Calculations with HSE06@PBE in GPAW 26.7.0 gave the band gap and ionisation energy of 7 films with (001) faces that contain iodine, which are collected in this table. Before these calculations, all structures had been relaxed with PBEsol.

\begin{tabular}{lrrrr}
\hline
crystal & crystal structure & film & band gap (eV) & ionisation energy (eV) \\
\hline
Li3Ag2I5(001) & – & 15 Å, Ag at the surface & 1.91 & 5.7 \\
LiI(001) & rock salt & 11.8 Å & 5.20 & 6.6 \\
PtI2(001) & P2\_1/c & 6.8 Å & 0.85 & 6.1 \\
PbI2(001) & rutile & 9.5 Å & 2.76 & 6.3 \\
Li2HIO(001) & Pnma & 6.5 Å & 4.91 & 6.7 \\
KI(001) & rock salt & 17.5 Å & 4.94 & 6.4 \\
CsI(001) & rock salt & 15.3 Å & 4.87 & 6.1 \\
\hline
\end{tabular}

The ionisation energy ranged from 5.7 eV for Li3Ag2I5(001) to 6.7 eV for Li2HIO(001). In most cases, a higher ionisation energy went with a larger band gap. PtI2(001) and Li3Ag2I5(001) went against this. With an ionisation energy of 6.1 eV, PtI2(001) exceeded Li3Ag2I5(001), at 5.7 eV, yet the band gap of PtI2(001) was 0.85 eV and thus smaller than the 1.91 eV of Li3Ag2I5(001).